**Table of maximum zone-centre phonon frequency without LO shift and volume per atom for crystals of two elements**

The maximum zone-centre phonon frequency without LO shift and volume per atom given here for 8 crystals of two elements are calculated values, obtained with r2SCAN+rVV10 in VASP.

```
crystal	max. phonon at Γ, no LO shift (cm⁻¹)	volume per atom (Å³)
Se2C (rutile)	1305	30.5
B2Te3 (R-3c)	675	27.3
Ca2N (R-3m)	423	23.8
MgSc (CsCl type)	272	23.1
GeSn (zinc blende)	240	28.4
GeSe (Pnma)	236	23.7
GeSe (R3m)	171	22.9
GeSn (rock salt)	135	23.4
```

The largest volume per atom in the table is found for Se2C (30.5 Å³), the smallest for GeSe (R3m) (22.9 Å³). As a rule, crystals whose maximum zone-centre phonon frequency without LO shift is higher also have a larger volume per atom. One departure is seen for Ca2N, whose maximum zone-centre phonon frequency without LO shift of 423 cm⁻¹ is higher than the 240 cm⁻¹ of GeSn (zinc blende), while its volume per atom of 23.8 Å³ is smaller than the 28.4 Å³ of GeSn (zinc blende).